## Fermi velocity and density of states near the Fermi level of crystals with the zinc-blende structure

We calculated the Fermi velocity and density of states near the Fermi level of 10 crystals with the zinc-blende structure with PBEsol, using FLEUR MaX-R8.1, and collected the results in the table. The structures themselves were relaxed with PBE, not with the method used for the values. Mean atomic masses were taken from the formulas, not from the calculations.

```
crystal  mean Fermi velocity (×10⁵ m/s)  DOS within 0.2 eV of the Fermi level (states/eV per atom)  mean atomic mass (u)
TiS                                2.54                                                      1.376                 39.96
VN                                 2.36                                                      1.034                 32.47
YTe                                4.43                                                      0.720                108.25
NbN                                3.75                                                      0.690                 53.46
MnSi                               4.71                                                      0.634                 41.51
BiSb                               5.26                                                      0.500                165.37
NiSi                               8.32                                                      0.491                 43.39
PtGe                               9.14                                                      0.439                133.86
HfN                                7.37                                                      0.328                 96.25
GePb                               8.12                                                      0.199                139.91
```

In most cases a crystal with a higher Fermi velocity than another has a lower density of states near the Fermi level. Not every pair follows this. For NiSi and HfN the Fermi velocity is 8.32 ×10⁵ m/s and 7.37 ×10⁵ m/s, and the density of states near the Fermi level is 0.491 states/eV per atom and 0.328 states/eV per atom, so NiSi has the higher Fermi velocity but the higher density of states near the Fermi level. Take one more pair, PtGe and GePb. The Fermi velocity is 9.14 ×10⁵ m/s for PtGe and 8.12 ×10⁵ m/s for GePb, so PtGe has the higher Fermi velocity. Still, the density of states near the Fermi level of PtGe (0.439 states/eV per atom) is higher than that of GePb (0.199 states/eV per atom). The highest Fermi velocity in the table belongs to PtGe (9.14 ×10⁵ m/s), the lowest to VN (2.36 ×10⁵ m/s).